The table below lists the maximum zone-centre phonon frequency without LO shift, formation energy, mean nearest-neighbour distance and minimum optical phonon frequency of 7 crystals of space group P3m1. All values were calculated with PET-OMAD-S in UPET.

| crystal | max. phonon at Γ, no LO shift (cm⁻¹) | formation energy (eV/atom) | mean nearest-neighbour distance (Å) | min. optical phonon at Γ (cm⁻¹) |
|---|---|---|---|---|
| Ti3Ge2SnC2 | 712 | 0.24 | 2.2075 | −90 |
| In6PN5 | 557 | 0.03 | 2.1886 | 36 |
| Ag2ICl | 187 | −0.34 | 2.6185 | 18 |
| HfMoSi | 424 | −0.09 | 2.5172 | 124 |
| YAl4GaN6 | 818 | −1.24 | 1.9264 | 43 |
| AlGaInSb3 | 309 | −0.09 | 2.6862 | 24 |
| Si5Ge2SnC4 | 794 | 0.28 | 1.9814 | 52 |

Comparing any two crystals in the table, the one with the higher maximum zone-centre phonon frequency without LO shift will usually have the smaller mean nearest-neighbour distance. This is a general pattern rather than a rule without exceptions. We can see an exception when we compare Ti3Ge2SnC2 with In6PN5. Ti3Ge2SnC2 has the higher maximum zone-centre phonon frequency without LO shift (712 cm⁻¹ against 557 cm⁻¹), and yet its mean nearest-neighbour distance of 2.2075 Å is larger than the 2.1886 Å of In6PN5. Among these crystals, the mean nearest-neighbour distance is largest for AlGaInSb3, where it reaches 2.6862 Å. It is smallest for YAl4GaN6, at 1.9264 Å.

A negative value in this phonon table should not be read as a real frequency below zero. It marks an imaginary frequency, which shows that the structure is not stable in this form. We should add that whether every one of these crystals can be made is not something these calculations reveal. Some of them are only on paper.